### Work function and density of states near the Fermi level in a set of films with (11-20) faces

The table lists 9 films with (11-20) faces. For each, it gives the work function and density of states near the Fermi level. All values were calculated with PBEsol in SIESTA 5.4.2. Before these calculations, the structures were relaxed. The method for that step was r2SCAN.

| crystal | crystal structure | film | work function (eV) | DOS within 0.2 eV of the Fermi level (states/eV per atom) |
|---|---|---|---|---|
| ScTaN2(11-20) | P6_3/mmc | 7.6 Å | 3.03 | 0.402 |
| Co2NiSi6(11-20) | P-3m1 | 3.8 Å | 4.59 | 0.515 |
| Nb2PC(11-20) | P6_3/mmc | 8.2 Å | 3.94 | 0.631 |
| ScAuSi(11-20) | P-6m2 | 4.2 Å | 4.05 | 0.879 |
| CaSi2(11-20) | R-3m | 3.9 Å | 3.35 | 0.479 |
| PtRu(11-20) | WC type | 9.6 Å | 4.76 | 1.494 |
| TiV2C2(11-20) | R-3m | 10.3 Å | 3.28 | 0.619 |
| VGe2(11-20) | P6_222 | 4.0 Å | 4.40 | 0.716 |
| Ni4PdPt2(11-20) | R3m | 4.0 Å | 4.67 | 1.865 |

The top value of the density of states near the Fermi level belongs to Ni4PdPt2(11-20): 1.865 states/eV per atom. The bottom value belongs to ScTaN2(11-20): 0.402 states/eV per atom. Compare the work function with the density of states near the Fermi level. Crystals with a larger work function mostly have a higher density of states near the Fermi level too. This is a tendency, not a rule. Co2NiSi6(11-20) and Nb2PC(11-20) break this trend. Co2NiSi6(11-20) has the larger work function of the two, 4.59 eV against 3.94 eV. Yet its density of states near the Fermi level is lower: 0.515 states/eV per atom against 0.631 states/eV per atom.